The following table contains calculated values: the density and volume per atom of 14 crystals of space group P-3m1, obtained with PBEsol in VASP 6.6.1. Unlike the other columns, the mean atomic mass is not calculated but taken from the formula.

```
crystal     density (g/cm³)  mean atomic mass (u)  volume per atom (Å³)
Cs3SnPb2I9             4.80                   138                  47.9
Cs2PtGe2               4.54                   121                  44.4
GaIn2Se3               6.41                    89                  23.2
Ta2SnPbS4              8.14                   102                  20.8
InCu3                  8.82                    76                  14.4
Zr2HfC3                8.75                    66                  12.6
Li2InRhO4              4.91                    37                  12.5
MnCoPd                 9.78                    73                  12.5
Nb2SnO6                6.56                    45                  11.3
Nb4CN3                 8.18                    53                  10.8
HfMo2N3               11.03                    69                  10.4
Ti7CrN8                5.48                    31                   9.4
Mg5ZnO6                4.16                    24                   9.4
Li4ZnFeO4              4.12                    21                   8.6
```

Of the crystals listed, Cs3SnPb2I9 has the largest volume per atom, 47.9 Å³, and Li4ZnFeO4 the smallest, 8.6 Å³. A tendency can be seen in the table: a larger volume per atom mostly comes with a higher mean atomic mass. Not every pair follows this pattern. For Li2InRhO4 the volume per atom is 12.5 Å³ and for HfMo2N3 it is 10.4 Å³, so Li2InRhO4 has the larger volume per atom, yet the mean atomic mass of Li2InRhO4, 37 u, is lower than the 69 u of HfMo2N3. A mean volume per atom of 26.7 Å³ is found for the 3 crystals that contain tin, compared with 15.3 Å³ for the rest.